### Crystals of space group P4/mmm, mean nearest-neighbour distance, density and formation energy

We calculated mean nearest-neighbour distance, density and formation energy for 9 crystals of space group P4/mmm with PBEsol, running VASP 6.6.1. The values follow. Unlike the other columns, mean atomic mass is taken from the formula, not calculated.

| crystal | mean nearest-neighbour distance (Å) | density (g/cm³) | formation energy (eV/atom) | mean atomic mass (u) |
|---|---|---|---|---|
| ZrNbO4 | 2.157 | 6.57 | -2.9763 | 41.4 |
| LaYIn2O6 | 2.215 | 6.66 | -2.1528 | 55.3 |
| Ba2CuHgO4 | 2.150 | 6.94 | -1.6832 | 75.3 |
| BiHF2 | 2.199 | 4.71 | -1.3632 | 62.0 |
| Y2GaInN4 | 2.257 | 6.68 | -0.8142 | 52.3 |
| RbVO2 | 2.410 | 4.88 | -0.5855 | 42.1 |
| MgTi6AlC2 | 2.253 | 4.13 | -0.5166 | 36.3 |
| Hf2ZnSi | 2.815 | 10.87 | -0.3519 | 112.6 |
| Mg2CoAg | 2.666 | 5.80 | 0.0160 | 53.9 |

At the ends of the formation energy range stand ZrNbO4, with -2.9763 eV/atom, and Mg2CoAg, with 0.0160 eV/atom. Mean nearest-neighbour distance and formation energy tend to rise together in this table. An exception is ZrNbO4. Its mean nearest-neighbour distance, 2.157 Å, is larger than that of Ba2CuHgO4, 2.150 Å, but its formation energy, -2.9763 eV/atom, is lower than the -1.6832 eV/atom of Ba2CuHgO4. The formation energy averages -1.8495 eV/atom among the 4 crystals that contain oxygen and -0.6060 eV/atom among the rest. ZrNbO4 and Ba2CuHgO4 match in mean nearest-neighbour distance (2.157 Å against 2.150 Å) but not in formation energy (-2.9763 eV/atom against -1.6832 eV/atom).